**Calculated band gaps: crystals that contain tin**

The table below collects the band gaps for 11 crystals that contain tin, computed with PBE in CP2K 2026.2. Just so it's clear where the structures come from, they had been relaxed with r2SCAN beforehand, not with the method used for these values. As for the mean atomic mass, that's read straight off the formula rather than computed.

| crystal | structure | band gap (eV) | mean atomic mass (u) |
|---|---|---|---|
| AuSn | NiAs type | 0.000 | 158 |
| SiSn | P3m1 | 0.404 | 73 |
| In4Au3Sn2 | P-3m1 | 0.000 | 143 |
| Nb3Sn | Pm-3n | 0.000 | 99 |
| ZrSn2Pb3O9 | Amm2 | 2.232 | 73 |
| Si2GeSnO8 | Pm | 2.254 | 31 |
| TiSnO3 | Imma | 0.630 | 43 |
| Si11Sn | C2 | 0.613 | 36 |
| CdSnO3 | R3m | 0.000 | 56 |
| SiGeSn2O8 | Pm | 1.514 | 39 |
| Pt3Sn | Cu3Au type | 0.000 | 176 |

Most of the time, the crystal with the higher mean atomic mass is the one with the smaller band gap. Not every pair fits. With 73 u, ZrSn2Pb3O9 has a higher mean atomic mass than Si11Sn (36 u), and still its band gap of 2.232 eV is larger than that of Si11Sn, 0.613 eV. Here's one grouping: 5 crystals that contain oxygen, with a mean band gap of 1.326 eV, and the others, with a mean of 0.170 eV.

Calculations like these do not tell us whether every one of these crystals can actually be made, and some exist only on paper.